# Calculated electron affinity and band gap of films with (11-20) faces

For 12 films with (11-20) faces, the table gives the electron affinity and band gap as calculated with LDA in SIESTA 5.4.2. The geometries come from an earlier relaxation with PBEsol.

| crystal | crystal structure | film | electron affinity (eV) | band gap (eV) |
|---|---|---|---|---|
| MgTe(11-20) | wurtzite | 4.6 Å | 3.0 | 3.10 |
| MgZn2S3(11-20) | P3m1 | 7.7 Å | 3.3 | 2.90 |
| MgAlGaO4(11-20) | R3m | 4.7 Å | 4.0 | 2.75 |
| NaAgBrCl(11-20) | R3m | 6.1 Å | 2.8 | 2.57 |
| Zn4CdS5(11-20) | R3m | 7.7 Å | 3.8 | 2.55 |
| Si3Sn(11-20) | P3m1 | 6.0 Å, H-capped | 3.2 | 2.00 |
| Zn4CdTe5(11-20) | R3m | 8.7 Å | 3.5 | 1.87 |
| ZnSiN2(11-20) | R3m | 7.6 Å | 4.4 | 1.34 |
| ZnCdO2(11-20) | P3m1 | 5.1 Å | 4.7 | 1.24 |
| Si2Ge(11-20) | P-3m1 | 7.8 Å, H-capped | 3.6 | 1.15 |
| Hg3Te2Se(11-20) | P3m1 | 9.0 Å | 4.3 | 0.87 |
| Al4GaSb2As3(11-20) | R3m | 8.3 Å | 4.3 | 0.85 |

No crystal here exceeds ZnCdO2(11-20) in electron affinity, and none falls below NaAgBrCl(11-20). In most cases, where the electron affinity is larger, the band gap is smaller. MgAlGaO4(11-20) and Si3Sn(11-20) go against this tendency: MgAlGaO4(11-20) has the larger electron affinity of the two (4.0 eV against 3.2 eV), yet its band gap, 2.75 eV, is larger than that of Si3Sn(11-20), 2.00 eV.